Densities of states near the Fermi level of crystals that contain magnesium

Calculated values of the densities of states near the Fermi level follow for 9 crystals that contain magnesium. The method is PBEsol, and the program is Quantum ESPRESSO 7.5. The geometries come from an earlier relaxation with LDA. The mean atomic mass is not a calculated result. It follows from the formula.

```
crystal	DOS within 0.2 eV of the Fermi level (states/eV per atom)	mean atomic mass (u)
MgTiB4 (P6/mmm)	0.14	19
Mg2ZnCu3 (R-3m)	0.37	51
Mg2Cu3Ag (R-3m)	0.41	58
Mg5Al3 (C2)	0.43	25
Mg2Cu3Au (R-3m)	0.43	73
Mg2Co3Ni3C2 (P-4m2)	0.55	43
Mg2Co3Ni3C2 (P4mm)	0.60	43
Mg2CuO3 (P-3m1)	0.66	27
LaMgSi (I4_1md)	0.81	64
```

The highest density of states near the Fermi level belongs to LaMgSi (0.81 states/eV per atom), the lowest density of states near the Fermi level to MgTiB4 (0.14 states/eV per atom). No clear connection between the mean atomic mass and the density of states near the Fermi level can be seen here.